**Calculated work function and mean nearest-neighbour distance for films with (001) faces**

The table lists the work function and mean nearest-neighbour distance of 10 films with (001) faces, calculated with PBEsol in Quantum ESPRESSO.

| crystal | crystal structure | film | work function (eV) | mean nearest-neighbour distance (Å) |
|---|---|---|---|---|
| GeO2(001) | I4_1/amd | 9.1 Å | 6.66 | 1.887 |
| Cu2AgIr(001) | – | 9 Å, Ir at the surface | 5.48 | 2.543 |
| AlPt(001) | P2_13 | 4.9 Å | 4.79 | 2.504 |
| WMo2(001) | Fmmm | 6.7 Å | 4.78 | 2.656 |
| OsSbS(001) | P2_1/c | 5.8 Å | 4.70 | 2.360 |
| Nb2Ag(001) | – | 10 Å, Ag at the surface | 4.54 | 2.827 |
| Ta2VC3(001) | Immm | 13.8 Å | 4.13 | 2.126 |
| TiTaC2(001) | – | 9 Å, Ti at the surface | 4.13 | 2.117 |
| Hf2TiN3(001) | Immm | 9.4 Å | 3.49 | 2.131 |
| K(001) | – | 8 Å, K at the surface | 2.14 | 4.531 |

No clear relation between mean nearest-neighbour distance and work function was seen in this table. The calculated mean nearest-neighbour distance was largest for K(001) (4.531 Å) and smallest for GeO2(001) (1.887 Å).